# Crystals of space group I-42d and their density, shear modulus, elastic constant C11 and bulk modulus

Below, 7 crystals of space group I-42d are listed together with their density, shear modulus, elastic constant C11 and bulk modulus. All values were computed in SevenNet with SevenNet-l3i5+D3(BJ).

```
crystal,density (g/cm³),shear modulus (GPa),C11 (GPa),bulk modulus (GPa)
GaAgTe2,6.0,9,55,43.9
MgCdTe2,4.8,11,47,38.9
MgCdSe2,4.5,15,59,48.4
InAlSb2,5.0,15,61,48.2
MgCdS2,3.5,15,68,57.5
AlInAs2,4.7,25,83,60.0
AlInP2,3.7,35,101,69.3
```

GaAgTe2 and MgCdS2 mark the two ends of the density range, at 6.0 g/cm³ and 3.5 g/cm³ respectively. A higher density is, for most entries, accompanied by a lower bulk modulus. Compared with MgCdTe2, GaAgTe2 combines a higher density (6.0 g/cm³ versus 4.8 g/cm³) with a higher bulk modulus (43.9 GPa versus 38.9 GPa), contrary to the tendency stated above. For MgCdS2 3.5 g/cm³, MgCdSe2 4.5 g/cm³, MgCdTe2 4.8 g/cm³, where only one element changes down a group, each step brings a rise in the density.